The table below lists the gap between filled and empty levels and maximum shift of a host atom of 10 point defects in crystals that contain oxygen. I calculated all values with PBEsol in Quantum ESPRESSO.

| crystal | crystal structure | defect | gap between filled and empty levels (eV) | max. shift of a host atom (Å) |
|---|---|---|---|---|
| CsP2H5O8 | P-1 | O vacancy (site 8 of 8), cell of 31 atoms | 5.80 | 0.84 |
| Zr3HfO8 | Amm2 | Hf-on-Zr antisite (site 2 of 2), cell of 24 atoms | 4.18 | 0.01 |
| TiSiO4 | Cmmm | Ti-on-Si antisite, cell of 24 atoms | 1.36 | 0.15 |
| MgZnCdO3 | P2_1/m | Zn-on-Mg antisite, cell of 24 atoms | 0.73 | 0.03 |
| LaYP2O8 | I-4m2 | P vacancy (site 2 of 2), cell of 35 atoms | 0.64 | 0.41 |
| BAsO4 | I-4 | B vacancy, cell of 29 atoms | 0.31 | 0.24 |
| MgZn4O5 | R-3m | Mg vacancy, cell of 39 atoms | 0.00 | 0.15 |
| CuAuO | Cmme | Cu vacancy, cell of 23 atoms | 0.00 | 0.19 |
| Sc2SO2 | P6_3/mmc | Sc vacancy, cell of 29 atoms | 0.00 | 0.20 |
| AlGaIn2O6 | R3 | In vacancy (site 2 of 2), cell of 39 atoms | 0.00 | 0.41 |

The gap between filled and empty levels and the maximum shift of a host atom do not appear to be related in any clear way here.